**Longitudinal speed of sound, shear modulus and formation energy of crystals of space group Cmc2_1**

Listed are 9 crystals of space group Cmc2_1 together with their longitudinal speed of sound, shear modulus and formation energy. The values were calculated in MACE 0.3.16 with MACE-MPA-0.

| crystal | longitudinal speed of sound (km/s) | shear modulus (GPa) | formation energy (eV/atom) |
|---|---|---|---|
| AlGa2N3 | 7.686 | 103.2 | -0.85 |
| Zn3TeO2 | 4.439 | 27.2 | -1.06 |
| Si3SnC2 | 6.676 | 50.2 | 0.28 |
| ZrHf3Si4 | 5.755 | 104.1 | -0.86 |
| Sc2NbO5 | 7.273 | 51.1 | -3.28 |
| ZrTi3Si4 | 7.493 | 86.8 | -0.78 |
| Na2GeS3 | 4.311 | 11.4 | -0.84 |
| Al3PN2 | 8.839 | 63.5 | -1.06 |
| B3PN2 | 10.504 | 107.5 | -0.42 |

The shear modulus and the longitudinal speed of sound tend to increase together: where the shear modulus is higher, the longitudinal speed of sound is mostly higher too. The tendency does not hold for ZrHf3Si4 and Al3PN2. With a shear modulus of 104.1 GPa, ZrHf3Si4 exceeds Al3PN2 (63.5 GPa) in this respect, but its longitudinal speed of sound of 5.755 km/s is lower than that of Al3PN2, which is 8.839 km/s.